# Table of density, shear modulus, maximum zone-centre phonon frequency without LO shift and formation energy for crystals that contain manganese

This table contains calculated density, shear modulus, maximum zone-centre phonon frequency without LO shift and formation energy for 13 crystals that contain manganese. Method: MACE-MPA-0. Program: MACE.

| crystal | density (g/cm³) | shear modulus (GPa) | max. phonon at Γ, no LO shift (cm⁻¹) | formation energy (eV/atom) |
|---|---|---|---|---|
| Mn2In8CuAg (P422) | 7.72 | 19.96 | 179.86 | 0.048 |
| Mn2Co3 (Immm) | 8.59 | 79.37 | 185.27 | 0.038 |
| Mn3In2Ru3C2 (P4mm) | 8.97 | 86.49 | 529.26 | 0.021 |
| Mn3Zn2Cr3C2 (P4mm) | 6.82 | 82.53 | 638.13 | −0.011 |
| MnCo2Pd5 (Pm) | 10.16 | 57.57 | 233.38 | −0.036 |
| MnGe3Te4 (Cmmm) | 6.12 | 28.89 | 161.29 | −0.105 |
| MnCoPdPt (Pmm2) | 12.15 | 78.29 | 199.08 | −0.158 |
| MnMoGe2 (P2_1) | 8.27 | 58.40 | 240.65 | −0.164 |
| MnFeNi4Pt2 (C2/m) | 11.98 | 97.20 | 279.90 | −0.174 |
| MnCoNiPt (Pmmm) | 11.87 | 105.44 | 245.07 | −0.186 |
| Mn4TeSe3 (Pmm2) | 5.78 | 24.37 | 174.10 | −0.325 |
| MnCoB2 (Pmn2_1) | 7.29 | 165.04 | 702.70 | −0.433 |
| HfMnB (P-62m) | 11.24 | 126.24 | 525.39 | −0.606 |

Crystals with a higher maximum zone-centre phonon frequency without LO shift tend to have a higher shear modulus. An exception is Mn3Zn2Cr3C2: its maximum zone-centre phonon frequency without LO shift is higher than that of MnCoNiPt (638.13 cm⁻¹ against 245.07 cm⁻¹), but its shear modulus is lower (82.53 GPa against 105.44 GPa). Likewise, Mn2In8CuAg has a higher maximum zone-centre phonon frequency without LO shift than MnGe3Te4 (179.86 cm⁻¹ and 161.29 cm⁻¹), but a lower shear modulus (19.96 GPa and 28.89 GPa). Across the table, the shear modulus ranges from 19.96 GPa for Mn2In8CuAg to 165.04 GPa for MnCoB2.